Here are 15 point defects in crystals that contain titanium with their density of states near the Fermi level and substitution energy. Every value was computed with PBE, and the runs were done in VASP 6.6.1.

```
crystal,crystal structure,defect,DOS within 0.4 eV of the Fermi level (states/eV per atom),substitution energy (eV)
TiSe2,–,"Hf-doped, sheet, cell of 36 atoms",0.26,-0.537
Ti3NbC4,R-3m,"P-doped, cell of 32 atoms",0.27,0.888
HfTi2WO8,Cmm2,"Sc-doped, cell of 24 atoms",0.33,-1.554
TiTaWC3,I4mm,"Nb-doped, cell of 30 atoms",0.33,0.108
HfTiN2,P3m1,"Mo-doped, cell of 48 atoms",0.37,2.713
ZrTiSi2,Pmn2_1,"V-doped, cell of 32 atoms",0.41,0.902
HfTi2N3,P2/m,"O-doped, cell of 24 atoms",0.42,-1.464
TiN,rock salt,"Cl-doped, cell of 32 atoms",0.42,3.858
TiW7,P2/m,"V-doped, cell of 32 atoms",0.48,0.045
ZrTiInN,P-6m2,"Cd-doped, cell of 32 atoms",0.49,0.203
TiNiSi2,Pmmm,"In-doped, cell of 32 atoms",0.54,1.107
TiMoC,P3m1,"S-doped, cell of 27 atoms",0.59,0.635
TiAl6Pt2,I4/mmm,"Zn-doped, cell of 36 atoms",0.60,0.765
TiGaCu6,P4/mmm,"Li-doped, cell of 32 atoms",0.66,0.271
Ti3Sb,Pm-3n,"As-doped, cell of 32 atoms",1.48,-0.432
```

The highest substitution energy belongs to Cl-doped TiN and the lowest substitution energy to Sc-doped HfTi2WO8, with 3.858 eV and −1.554 eV respectively. The density of states near the Fermi level does not follow the substitution energy in any obvious way here. The energies below are for neutral defects, taking the pure elements as the source and sink of atoms.